SevenNet-0 calculations in SevenNet gave the maximum shift of a host atom and defect formation energy listed here for 6 point defects in crystals that contain palladium.

\begin{tabular}{lrrrr}
\hline
crystal & crystal structure & defect & max. shift of a host atom (Å) & defect formation energy (eV) \\
\hline
AlPd & CsCl type & Pd vacancy, cell of 31 atoms & 0.1 & -0.38 \\
Pd & fcc & Pd interstitial, cell of 28 atoms & 0.4 & 4.12 \\
TiPd3 & Cu3Au type & Pd vacancy, cell of 31 atoms & 0.1 & 0.64 \\
Al2Pd & antifluorite & Al vacancy, cell of 47 atoms & 0.1 & 1.95 \\
PdPtSi & I-4m2 & Pt-on-Si antisite, +3\% biaxial strain in the (001) plane, cell of 24 atoms & 0.1 & 3.05 \\
PdIr2 & I4/mmm & Ir-on-Pd antisite, cell of 27 atoms & 0.0 & 0.23 \\
\hline
\end{tabular}

The defect formation energy ranged from -0.38 eV for the Pd vacancy in AlPd to 4.12 eV for the Pd interstitial in Pd. Where the defect formation energy was higher, the maximum shift of a host atom was mostly larger too. The Ir-on-Pd antisite in PdIr2 and the Pd vacancy in AlPd did not fit the tendency. The Ir-on-Pd antisite in PdIr2 had the higher defect formation energy, 0.23 eV against -0.38 eV, and still the smaller maximum shift of a host atom, 0.0 Å against 0.1 Å. Defect energies are for neutral defects, with atoms taken from or given to the pure elements.